Formation energy, lattice parameter c and maximum zone-centre phonon frequency without LO shift of crystals of the WC type

Using MACE with MACE-MPA-0, we obtained the formation energy, lattice parameter c and maximum zone-centre phonon frequency without LO shift of 6 crystals of the WC type, listed below.

| crystal | formation energy (eV/atom) | c (Å) | max. phonon at Γ, no LO shift (cm⁻¹) |
|---|---|---|---|
| CrN | -0.4549 | 2.58 | 405.8 |
| MoN | -0.3895 | 2.86 | 519.8 |
| WN | -0.2588 | 2.87 | 577.9 |
| WC | -0.1204 | 2.87 | 614.0 |
| ZrHf | 0.0039 | 5.11 | 82.0 |
| MnCo | 0.0068 | 3.99 | 181.5 |

Crystals with a larger lattice parameter c tend to have a higher formation energy as well. An exception appears for ZrHf and MnCo, where ZrHf has the larger lattice parameter c (5.11 Å against 3.99 Å) but a lower formation energy (0.0039 eV/atom against 0.0068 eV/atom). On average, the formation energy is -0.3677 eV/atom for the 3 crystals that contain nitrogen and -0.0366 eV/atom for the others. The formation energy grows steadily as one element is replaced by the next heavier one in its group (CrN -0.4549 eV/atom, MoN -0.3895 eV/atom, WN -0.2588 eV/atom).